Computed band gaps of some crystals that contain mercury

Calculations with LDA in GPAW 26.7.0 with local orbitals give the band gaps of the 7 crystals that contain mercury collected in the table. The crystal structures had been relaxed beforehand with another method, r2SCAN+D3(BJ). Unlike the other columns, the mean atomic mass was not calculated but taken from the formula.

| crystal | structure | band gap (eV) | mean atomic mass (u) |
|---|---|---|---|
| HgTe | P3_221 | 0.5 | 164.1 |
| HgSe | P3_221 | 0.7 | 139.8 |
| HgS | P3_221 | 1.3 | 116.3 |
| HgF | zinc blende | 0.0 | 109.8 |
| HgF | wurtzite | 0.0 | 109.8 |
| HgF | rock salt | 0.0 | 109.8 |
| Hg2TeO3 | Pma2 | 1.9 | 96.1 |

Along HgS 1.3 eV, HgSe 0.7 eV, HgTe 0.5 eV, where one element moves down its group while the rest stay the same, the band gap decreases step by step. There is no obvious connection here between band gap and mean atomic mass. If we separate the 3 crystals that contain fluorine from the rest, we find a mean band gap of 0.0 eV for them and of 1.1 eV for the others.